# Computed change in volume per atom and distance to the site's neighbours for a set of point defects in crystals that contain tellurium

Listed below are the change in volume per atom and distance to the site's neighbours of 9 point defects in crystals that contain tellurium, as obtained from calculations at the rVV10 level with the unnamed code.

```
crystal,crystal structure,defect,change in volume (%),mean distance to neighbours (Å)
Mo2Te3S,Cm,8.33% P,-2.51,2.440
In3Te4,R-3m,"Se-doped, cell of 28 atoms",-1.19,2.769
Bi2Sb2Te3Se3,R3m,"As-doped, cell of 40 atoms",-1.30,2.808
SiTe2,CdI2 type,11.1% Al,-0.15,2.808
Mo2TeSeS2,P3m1,25% I,-0.06,2.832
SnSb2Te4,R-3m,"Se-doped, cell of 28 atoms",-1.00,2.890
WMoTe2Se2,P3m1,"Bi-doped, cell of 48 atoms",1.01,2.901
GeSb2Te2S2,R3m,12.5% Cl,-0.75,3.177
SbTe,P-3m1,"Bi-doped, cell of 48 atoms",0.34,3.199
```

For most pairs of crystals in the table, the one with the larger distance to the site's neighbours also has the larger change in volume per atom. Se-doped SnSb2Te4 and SiTe2 with 11.1% Al go against this tendency. Se-doped SnSb2Te4 has the larger distance to the site's neighbours of the two (2.890 Å against 2.808 Å). Yet its change in volume per atom is smaller: -1.00 % against -0.15 %.

The tendency is also not borne out by GeSb2Te2S2 with 12.5% Cl and Mo2TeSeS2 with 25% I. In this case the crystal with the larger distance to the site's neighbours, GeSb2Te2S2 with 12.5% Cl at 3.177 Å versus 2.832 Å, has the smaller change in volume per atom, -0.75 % against -0.06 %. Although Se-doped SnSb2Te4 and Bi-doped WMoTe2Se2 are close in distance to the site's neighbours, at 2.890 Å and 2.901 Å, their change in volume per atom differs markedly, being -1.00 % and 1.01 % respectively.